The table lists the density, formation energy and mean nearest-neighbour distance of 14 crystals that contain silver, calculated with PBE in Quantum ESPRESSO. The mean atomic mass is simply worked out from the formula, not obtained from the calculations.

```
crystal        structure  density (g/cm³)  formation energy (eV/atom)  mean nearest-neighbour distance (Å)  mean atomic mass (u)
In2CuAgSe2S2          C2             5.14                     -0.4410                                 2.44                 77.89
NiAg3               Cmmm             9.88                      0.1848                                 2.82                 95.58
CsKGaAgF6          F-43m             4.47                     -2.4175                                 2.23                 46.36
Rb2TiAgF6          Fm-3m             4.16                     -2.6714                                 2.27                 44.07
AgBi2             P6/mmm            10.10                      0.2069                                 3.22                175.28
MnAgAs            P4/nmm             7.53                      0.0596                                 2.56                 79.24
Rb2TaAgS4           Fddd             3.88                     -1.0726                                 2.64                 73.50
Al12Ag3Au          Im-3m             5.20                     -0.0020                                 2.88                 52.77
InNi3AgBi          P-6m2            10.17                      0.2328                                 2.66                101.29
AgPd3         Cu3Au type            11.16                     -0.0234                                 2.82                106.78
TaCuAgPt            Pmmm            14.07                      0.0086                                 2.74                136.86
BaGaAgF6            P312             4.46                     -2.6908                                 2.07                 47.66
Ag2PdO2             Immm             8.24                     -0.1779                                 2.16                 70.83
Li2TlAg          Heusler             7.50                     -0.2279                                 2.86                 81.53
```

- As a tendency, a higher formation energy goes with a higher density. A few crystals may depart from it.
- Compare NiAg3 with AgPd3: the formation energy is higher for NiAg3 (0.1848 eV/atom) than for AgPd3 (-0.0234 eV/atom), while the density of NiAg3 (9.88 g/cm³) is lower than that of AgPd3 (11.16 g/cm³). This is an exception to the tendency.
- No crystal in the table has a formation energy above that of InNi3AgBi, which is 0.2328 eV/atom, and none has one below that of BaGaAgF6, which is -2.6908 eV/atom.